The values in the table below are the elastic constant C11 and band gap of 9 crystals that contain lead, calculated with PW91 using SIESTA 5.4.2. With PW91, calculated band gaps usually come out smaller than measured values.

```
crystal           structure  C11 (GPa)  band gap (eV)
Si2PbC3                P3m1        319           0.36
Ba2SnPbO6            P4/mmm        236           0.00
Ge2PbC                P-6m2        116           0.00
PbSe              rock salt        118           0.57
HfPbO3     cubic perovskite        322           2.37
Li2MgPb            P6_3/mmc         72           0.00
SrTi2PbO6             Fm-3m        319           1.87
PbTiO3     cubic perovskite        297           1.65
SnPbO3     cubic perovskite        261           0.45
```

Of all the crystals in the table, HfPbO3 has the highest elastic constant C11, at 322 GPa, while Li2MgPb has the lowest, at 72 GPa. The elastic constant C11 follows the band gap fairly well, in the sense that crystals whose band gap is larger mostly have a higher elastic constant C11 too.

An example that does not follow the pattern is PbSe, whose band gap of 0.57 eV exceeds the 0.36 eV of Si2PbC3, while the elastic constant C11 of PbSe (118 GPa) is lower than that of Si2PbC3 (319 GPa). If you separate out the 5 crystals that contain oxygen, their mean elastic constant C11 is 287 GPa, against 156 GPa for the remaining ones.